Results for films with (100) faces: density of states near the Fermi level, surface energy and mean nearest-neighbour distance

We calculated the density of states near the Fermi level, surface energy and mean nearest-neighbour distance of 13 films with (100) faces with PBEsol, using the unnamed plane-wave code. The values are collected below.

| crystal | crystal structure | film | DOS within 0.2 eV of the Fermi level (states/eV per atom) | surface energy (J/m²) | mean nearest-neighbour distance (Å) |
|---|---|---|---|---|---|
| CoPtSi2(100) | Pmn2_1 | 10.3 Å | 0.38 | 2.190 | 2.2752 |
| Sr2FeCuSO3(100) | P4/nmm | 7.7 Å | 0.24 | 0.830 | 2.1276 |
| WMoN2(100) | Pmm2 | 12.8 Å | 0.55 | 2.164 | 2.1295 |
| ZrHf4C5(100) | C2/m | 18.9 Å | 0.32 | 4.232 | 2.2351 |
| Zr2Ga(100) | I4/mcm | 6.6 Å | 1.26 | 2.218 | 2.7250 |
| PdSi(100) | Pnma | 13.9 Å | 0.38 | 1.819 | 2.4126 |
| AgIrSi2(100) | Pmn2_1 | 3.6 Å | 0.35 | 1.329 | 2.4019 |
| Co4Pd3(100) | C2/m | 10.4 Å | 1.07 | 2.278 | 2.4601 |
| PdRuGe2(100) | P2_1 | 9.7 Å | 0.34 | 1.110 | 2.5029 |
| TiZnTe4(100) | P2/m | 17.7 Å | 0.53 | 0.073 | 2.7133 |
| Zr2Sb(100) | I4/mmm | 10.2 Å | 1.06 | 1.688 | 2.8906 |
| Al5Cu3Ru2(100) | C2/m | 18.2 Å | 0.43 | 2.299 | 2.4836 |
| AlBP2(100) | C2/m | 17.7 Å | 0.16 | 0.785 | 2.0027 |

Sorting by mean nearest-neighbour distance roughly sorts by density of states near the Fermi level too: a larger mean nearest-neighbour distance mostly goes with a higher density of states near the Fermi level. The tendency does not hold for PdRuGe2(100) and WMoN2(100). With a mean nearest-neighbour distance of 2.5029 Å against 2.1295 Å, PdRuGe2(100) still has a density of states near the Fermi level of 0.34 states/eV per atom, which is lower than the 0.55 states/eV per atom of WMoN2(100).